# Results for crystals of space group I-4: Poisson's ratio, volume per atom and longitudinal speed of sound

For 9 crystals of space group I-4, the table gives the Poisson's ratio, volume per atom and longitudinal speed of sound as calculated with PET-OMAD-S+D3(BJ). The calculations were run in UPET 0.3.1.

| crystal | Poisson's ratio | volume per atom (Å³) | longitudinal speed of sound (km/s) |
|---|---|---|---|
| LiAlSi2N4 | 0.2452 | 9.5 | 10.397 |
| InPS4 | 0.2527 | 22.1 | 4.063 |
| Al5AsP4 | 0.2909 | 20.4 | 7.139 |
| AlCuSi2N4 | 0.2919 | 9.6 | 9.407 |
| AlAgSi2N4 | 0.3132 | 10.3 | 8.356 |
| BiPS4 | 0.3221 | 21.7 | 3.797 |
| GaAg2BTe4 | 0.3630 | 25.8 | 3.624 |
| CaMgPb2P4 | 0.4111 | 27.2 | 3.668 |
| CaMgAlAgS4 | 0.4229 | 22.5 | 4.970 |

As a general tendency, the longitudinal speed of sound and the volume per atom move in opposite directions: crystals whose longitudinal speed of sound is higher usually have a smaller volume per atom. This does not hold for CaMgAlAgS4 and BiPS4. Although CaMgAlAgS4 has the higher longitudinal speed of sound of the two (4.970 km/s against 3.797 km/s), its volume per atom is larger, at 22.5 Å³ against 21.7 Å³. The two ends of the longitudinal speed of sound column are LiAlSi2N4, whose value of 10.397 km/s is the highest, and GaAg2BTe4, whose value of 3.624 km/s is the lowest.